# Computed minimum direct gaps of crystals that contain tin

The table lists the minimum direct gaps of 12 crystals that contain tin, calculated with revPBE in GPAW. All structures were relaxed with PBEsol before these calculations. We obtain the mean atomic mass from the formula, not from the calculations.

```
crystal	structure	minimum direct gap (eV)	mean atomic mass (u)
HfSnPb2O6	P4/mmm	2.547	80.8
SnSO	P2_13	0.440	55.6
SnO2	I4_1/amd	2.060	50.2
CaLiNbSnO6	F-43m	3.557	35.5
BaCaSn2O6	Pm	1.212	51.1
MgZnSn2O6	Cm	1.813	42.3
SrTi2SnO6	Fm-3m	1.571	39.8
SnSiO4	P2_1/c	2.217	35.1
Si2Sn	P3m1	0.195	58.3
SrSnO3	cubic perovskite	2.336	50.9
BaSc2SnO6	R32	1.423	44.2
TiSnPb2O6	P4mm	2.121	67.7
```

Si2Sn shows the smallest minimum direct gap, 0.195 eV, and CaLiNbSnO6 the largest, 3.557 eV. Sorting by the mean atomic mass leaves the minimum direct gap without any clear pattern.